This table gives the volume per atom and density of 18 crystals that contain lanthanum. The values come from r2SCAN calculations run in the unnamed plane-wave code. The mean atomic mass is not a result of the calculations. It follows from the formula.

| crystal | structure | volume per atom (Å³) | density (g/cm³) | mean atomic mass (u) |
|---|---|---|---|---|
| LaTl | CsCl type | 31.5 | 9.06 | 171.64 |
| La3Sb | Cu3Au type | 31.4 | 7.13 | 134.62 |
| La3In | Cu3Au type | 32.7 | 6.75 | 132.89 |
| La3PbC | Pm-3m | 28.8 | 7.34 | 127.19 |
| LaLuAs2 | R-3m | 26.2 | 7.35 | 115.93 |
| LaAs | CsCl type | 26.2 | 6.77 | 106.92 |
| LaAs | rock salt | 29.8 | 5.96 | 106.92 |
| LaRhGe3 | I4mm | 19.8 | 7.69 | 91.94 |
| La2AsN | P4/mmm | 24.7 | 6.15 | 91.69 |
| LaRuAsO | P4/nmm | 18.2 | 7.54 | 82.73 |
| LaMg | CsCl type | 31.5 | 4.30 | 81.61 |
| LaRhSi3 | I4mm | 18.0 | 6.02 | 65.22 |
| La3AlN4 | Pm | 18.6 | 5.58 | 62.47 |
| La2H3 | P-3m1 | 16.4 | 5.69 | 56.17 |
| KLaMgWO6 | F-43m | 12.3 | 6.51 | 48.21 |
| LaAlO3 | R-3c | 10.9 | 6.52 | 42.78 |
| LaH3 | Fm-3m | 10.8 | 5.45 | 35.48 |
| LaH3O3 | P6_3/m | 10.2 | 4.42 | 27.13 |

- The density ranges from 4.30 g/cm³ for LaMg to 9.06 g/cm³ for LaTl.
- A higher density tends to go with a higher mean atomic mass. The rule does not hold for every pair.
- LaRhGe3 and La3In form an exception. The density of LaRhGe3 is 7.69 g/cm³, against 6.75 g/cm³ for La3In. The mean atomic mass of LaRhGe3 is 91.94 u, which is lower than the 132.89 u of La3In.
- Heavier atoms would raise the density of La3In. A larger volume per atom lowers it again. The volume per atom is 32.7 Å³ for La3In and 19.8 Å³ for LaRhGe3. The volume wins, and La3In is the less dense of the two.
- Among the crystals, 3 contain hydrogen. Their mean density is 5.19 g/cm³, against 6.71 g/cm³ for the rest.